What follows is a table of 19 lead-doped crystals together with their substitution energy, maximum gap near the Fermi level, change in volume per atom and distance to the site's neighbours, each value calculated with PBE in VASP 6.6.1.

```
crystal    crystal structure                                                                defect  substitution energy (eV)  max. gap near the Fermi level (eV)  change in volume (%)  mean distance to neighbours (Å)
LiNbO3                   R3c                                            Pb-doped, cell of 40 atoms                     4.371                               2.064                  5.42                            2.522
BaCaTi2O6               Pmm2                                            Pb-doped, cell of 40 atoms                     4.006                               2.056                  1.22                            2.504
VBi2AsO8                 I-4                                            Pb-doped, cell of 24 atoms                     1.321                               1.861                  0.35                            2.503
SrTiO3      cubic perovskite                                            Pb-doped, cell of 35 atoms                     4.291                               1.832                  0.31                            2.811
AlGaO3                   R3c                                            Pb-doped, cell of 40 atoms                     4.340                               1.651                  3.21                            2.301
Tl2PdCl4              P4/mmm                                            Pb-doped, cell of 28 atoms                     0.270                               1.014                 -3.36                            3.084
Ag2BrCl                 Imma                                            Pb-doped, cell of 32 atoms                    -0.068                               0.864                  3.16                            2.961
GaN              zinc blende                                            Pb-doped, cell of 32 atoms                     4.055                               0.861                  3.78                            2.252
Al4AsP3                 Amm2                                            Pb-doped, cell of 32 atoms                     2.382                               0.814                  2.60                            2.714
Al4As3P                P-43m                                            Pb-doped, cell of 32 atoms                     2.159                               0.721                  2.67                            2.769
Sc2AlInN4               C2/m                                            Pb-doped, cell of 32 atoms                     7.244                               0.721                  2.95                            2.413
Al3InN4                Pm-3m                                            Pb-doped, cell of 32 atoms                     4.349                               0.701                  2.97                            2.216
InAlN2                    Cm                                            Pb-doped, cell of 36 atoms                     5.111                               0.641                  3.72                            2.278
YSc2In2N5               R-3m                                            Pb-doped, cell of 30 atoms                     2.285                               0.606                  1.91                            2.471
AlInP2                    Cm                                            Pb-doped, cell of 32 atoms                     2.381                               0.587                  2.91                            2.700
InGaZnO4                 R3m                                            Pb-doped, cell of 28 atoms                     3.633                               0.526                  5.02                            2.193
GaInP2                 P-4m2                                            Pb-doped, cell of 32 atoms                     1.614                               0.451                  1.60                            2.696
AlInAs2                  R3m  Pb-doped, −1.2% biaxial strain in the (0001) plane, cell of 28 atoms                     1.320                               0.225                  1.35                            2.769
ScNiSb          half-Heusler                                            Pb-doped, cell of 24 atoms                     1.505                               0.224                  0.96                            2.712
```

The largest maximum gap near the Fermi level in this set belongs to Pb-doped LiNbO3 (2.064 eV), and the smallest maximum gap near the Fermi level belongs to Pb-doped ScNiSb (0.224 eV). The substitution energy gives little indication of the maximum gap near the Fermi level here, since the two do not follow each other in any clear way. The defect energies are for neutral defects, where atoms are exchanged with the pure elements.